**A look at density, formation energy and lattice parameter a in crystals of space group Pmm2 that contain selenium**

Calculations with PET-OMat-S, run in UPET, supplied the density, formation energy and lattice parameter a of the 13 crystals of space group Pmm2 that contain selenium collected in the table below. Unlike the other columns, the mean atomic mass needs no calculation of this kind, since it comes straight from the formula.

```
crystal	mean atomic mass (u)	density (g/cm³)	formation energy (eV/atom)	a (Å)
Cd2Ge2Te2SeS	92.04	5.6	-0.269	5.45
Cd4TeSe3	101.77	5.4	-0.576	4.46
Sn4Te2SeS	105.13	5.9	-0.342	4.34
Zn2Cd2Te2SeS	90.23	5.2	-0.541	4.28
Cd2Hg2SeS3	100.14	6.1	-0.384	4.27
SnPbSeS	109.24	6.4	-0.482	4.22
Sn2SeS	87.11	5.4	-0.422	4.17
MgBeCd2Se4	71.75	4.7	-0.782	4.13
Ge4Te2SeS	82.09	5.4	-0.122	4.03
GePbSeS	97.72	6.1	-0.345	4.03
Mg3ZnSeS3	39.18	2.8	-1.211	4.03
MgZnSeS	50.18	3.6	-1.030	4.02
Zn4SeS3	54.58	4.3	-0.787	3.90
```

There is a general trend linking the two properties. Crystals whose lattice parameter a is larger mostly have a mean atomic mass that is higher too. The trend does not always hold. Cd2Ge2Te2SeS has a larger lattice parameter a than SnPbSeS (5.45 Å against 4.22 Å), yet its mean atomic mass is lower: 92.04 u compared with 109.24 u. A near tie in lattice parameter a (4.03 Å for GePbSeS, 4.02 Å for MgZnSeS) does not carry over to the mean atomic mass, which is 97.72 u for GePbSeS and 50.18 u for MgZnSeS. Zn4SeS3 has the smallest lattice parameter a in the table (3.90 Å), and Cd2Ge2Te2SeS the largest (5.45 Å). Among the 5 entries that contain cadmium, the mean lattice parameter a is 4.52 Å, while for the others it is 4.09 Å.